Density and mean nearest-neighbour distance in a set of crystals of space group I4/mmm that contain oxygen

The table below lists density and mean nearest-neighbour distance for 8 crystals of space group I4/mmm that contain oxygen, calculated with PET-OMAD-S+D3(BJ) in UPET. The mean atomic mass column comes from the formulas, not from the calculations.

| crystal | density (g/cm³) | mean atomic mass (u) | mean nearest-neighbour distance (Å) |
|---|---|---|---|
| Nb2PbBi2O9 | 8.675 | 68.21 | 2.0953 |
| Na2HgO2 | 6.316 | 55.71 | 2.0998 |
| NaAgO | 5.012 | 48.95 | 2.1177 |
| Ba4ZrTiSn2O12 | 6.864 | 55.89 | 2.1826 |
| Ba2HfO4 | 7.642 | 73.88 | 2.2189 |
| Ba2ZrO4 | 6.265 | 61.41 | 2.2263 |
| Ba2PbO4 | 7.518 | 77.98 | 2.2493 |
| Bi2SeO2 | 10.006 | 105.79 | 2.4808 |

There is a tendency for mean atomic mass and density to go up together, with some exceptions. Compare Ba2PbO4 and Nb2PbBi2O9: mean atomic mass 77.98 u and 68.21 u, density 7.518 g/cm³ and 8.675 g/cm³. Here the crystal with the higher mean atomic mass has the lower density, against the trend. The lower density of Ba2PbO4 compared with Nb2PbBi2O9 is explained by volume alone. Each atom of Ba2PbO4 occupies 17.223 Å³ on average, against 13.056 Å³ in Nb2PbBi2O9, and this outweighs its heavier atoms, because density is mean atomic mass over volume per atom. Of all entries, Bi2SeO2 shows the highest density (10.006 g/cm³) and NaAgO the lowest (5.012 g/cm³).